Calculated values (revPBE+D3(BJ), CP2K 2026.2) of the shear modulus and effective electron mass for 7 crystals of four elements follow.

| crystal | shear modulus (GPa) | electron mass (mₑ) |
|---|---|---|
| Cs2Li2BrCl3 (P-4m2) | 8 | 0.4 |
| CsLiBrCl (P4/nmm) | 8 | 0.4 |
| Cs2Li2Br3Cl (P4mm) | 7 | 0.4 |
| Mg2GeSnO6 (R3) | 88 | 0.3 |
| SrHgPBr (Pmm2) | 10 | 0.3 |
| SiGeSn2O8 (P2/m) | 68 | 0.2 |
| Zn2Cd3SeS4 (R3m) | 18 | 0.1 |

Shear modulus and effective electron mass tend to move in opposite directions in this table. Mg2GeSnO6 goes against this: its shear modulus is higher than that of Zn2Cd3SeS4 (88 GPa against 18 GPa), yet its effective electron mass is larger (0.3 mₑ against 0.1 mₑ). The mean shear modulus is 8 GPa among the 4 crystals that contain bromine and 58 GPa among the rest.